Maximum atomic spin moment, change in volume per atom and maximum gap near the Fermi level computed for point defects in crystals that contain gallium

Here are 8 point defects in crystals that contain gallium. For each I give the maximum atomic spin moment, change in volume per atom and maximum gap near the Fermi level as I calculated them at the PBEsol level with VASP.

```
crystal    crystal structure                      defect  max. spin moment of an atom (μB)  change in volume (%)  max. gap near the Fermi level (eV)
AlGaO3                    Cm                     5.56% N                             0.548                 0.799                                2.11
Al3GaO6                   R3                    8.33% Zr                             0.319                 3.559                                4.07
LiGaO2                  R-3m   N-doped, cell of 28 atoms                             0.457                 0.852                                2.86
AlGa3O6                   Cm                    16.7% Zn                             0.134                 1.116                                2.60
ScGa2InO6                 R3                     8.33% N                             0.510                 1.023                                1.63
ScAlGa2N4                 Pm  Pb-doped, cell of 32 atoms                             0.172                 1.976                                1.53
GaInO3                   R32  Hg-doped, cell of 40 atoms                             0.154                 2.495                                0.89
Al2GaInO6                 Cm  Cd-doped, cell of 30 atoms                             0.144                 4.702                                2.30
```

There is a loose tendency for crystals with a larger change in volume per atom to have a smaller maximum atomic spin moment. An exception I noticed is Al3GaO6 with 8.33% Zr: its change in volume per atom of 3.559 % is above the 1.116 % of AlGa3O6 with 16.7% Zn, but its maximum atomic spin moment, 0.319 μB, is larger than the 0.134 μB I get for AlGa3O6 with 16.7% Zn. Of all the crystals here, AlGaO3 with 5.56% N has the largest maximum atomic spin moment, 0.548 μB, and AlGa3O6 with 16.7% Zn the smallest maximum atomic spin moment, 0.134 μB.